### A table of work function and density of states near the Fermi level for films with (110) faces

This table covers 14 films with (110) faces. For each, it gives the work function and density of states near the Fermi level, calculated with PBE in VASP. All geometries had been optimized with PBEsol before this work.

```
crystal        crystal structure    film  work function (eV)  DOS within 0.2 eV of the Fermi level (states/eV per atom)
ZrNi(110)                   Cmcm   9.3 Å                2.96                                                       0.82
Li2ZnGe(110)               F-43m  10.8 Å                3.30                                                       0.15
Hf2Au(110)                I4/mmm   9.1 Å                3.87                                                       1.32
ScRu(110)              CsCl type  13.4 Å                4.13                                                       0.82
TiAlCoCu(110)               P4mm   6.0 Å                4.20                                                       0.64
Fe2RuPb(110)             Heusler   4.3 Å                4.24                                                       1.02
NbFeCoSi(110)              F-43m   6.2 Å                4.29                                                       0.86
Ti2CuAg(110)                P4mm   8.9 Å                4.31                                                       0.88
ZnCu2Hg(110)                Pmmm   4.3 Å                4.39                                                       0.43
Cu(110)                      fcc  10.1 Å                4.46                                                       0.31
Ti2AlMo(110)             Heusler   6.7 Å                4.48                                                       1.12
Al2CoCu(110)              P4/mmm   6.0 Å                4.70                                                       0.60
TaAlOs2(110)             Heusler   8.7 Å                4.72                                                       0.59
LaB6(110)                  Pm-3m   5.8 Å                4.91                                                       0.46
```

Here, knowing the density of states near the Fermi level says little about the work function. For work function, LaB6(110) stands at the top with 4.91 eV. ZrNi(110) stands at the bottom with 2.96 eV.